The unnamed code was used to compute the Young's modulus and elastic constant C44 of 11 crystals of space group P6_3/mmc with PBEsol. The table collects the results. The mean atomic mass is bookkeeping. It follows from the formula of each crystal.

```
crystal   mean atomic mass (u)  Young's modulus (GPa)  C44 (GPa)
CaLi2                    17.99                  21.51       7.44
Mg3ZnAg2                 59.01                  63.26      27.52
InTlS2                   95.83                  65.36      25.11
CaCd2                    88.30                  73.57      27.17
SrRhAs                   88.48                  82.88      28.53
MgCuP                    39.61                  83.49      16.66
Al3SiC2                  22.18                 149.30      41.54
Nb2Al3Pt                 76.97                 270.76     106.31
ZnWN2                    69.31                 310.94      58.34
YTaN2                    74.47                 431.04     183.07
NbMoN2                   54.22                 606.72     275.91
```

NbMoN2 has the highest elastic constant C44 in the table, at 275.91 GPa. CaLi2 has the lowest, at 7.44 GPa. In most cases, the crystal with the higher elastic constant C44 also has the higher Young's modulus.

Mg3ZnAg2 and MgCuP go against the trend. The elastic constant C44 is 27.52 GPa for Mg3ZnAg2 and 16.66 GPa for MgCuP. But the Young's modulus is 63.26 GPa for Mg3ZnAg2 and 83.49 GPa for MgCuP, so it is lower for Mg3ZnAg2. 3 crystals in the table contain nitrogen. Their mean elastic constant C44 is 172.44 GPa. For the rest, it is 35.04 GPa.